Calculated minimum direct gap and volume per atom for a set of crystals that contain sulfur

For 12 crystals that contain sulfur, minimum direct gap and volume per atom were calculated with LDA in SIESTA and are tabulated below. The column of mean atomic mass follows directly from each formula. Whether every one of these crystals can be made is not shown by these calculations. Some exist only on paper.

\begin{tabular}{lrrrr}
\hline
crystal & structure & minimum direct gap (eV) & mean atomic mass (u) & volume per atom (Å³) \\
\hline
BS & R-3m & 3.030 & 21.44 & 13.067 \\
Zn3Cd2Se2S3 & R3m & 1.334 & 67.51 & 22.234 \\
Cd2PbSeS2 & P3m1 & 1.365 & 95.85 & 27.784 \\
Mg2GaAuS4 & I-42m & 1.633 & 55.44 & 21.355 \\
Sn4TeSeS2 & Pm & 0.681 & 93.19 & 26.062 \\
MgS & R3m & 3.344 & 28.18 & 22.404 \\
CaMgS2 & P4/mmm & 2.290 & 32.13 & 19.602 \\
BiSbS2I2 & Pmn2\_1 & 1.429 & 108.11 & 28.023 \\
MgCd2S3 & P3m1 & 1.636 & 57.55 & 23.613 \\
In4SeS3 & Pm & 1.273 & 79.30 & 22.933 \\
MgPb5Se2S4 & Amm2 & 0.788 & 112.21 & 24.843 \\
MgPbS2 & R3m & 1.630 & 73.91 & 27.541 \\
\hline
\end{tabular}

Mean atomic mass and minimum direct gap tend to move in opposite directions across the table. Counter to this, the minimum direct gap of BiSbS2I2 (1.429 eV) is larger than that of In4SeS3 (1.273 eV), although BiSbS2I2 has the higher mean atomic mass (108.11 u against 79.30 u).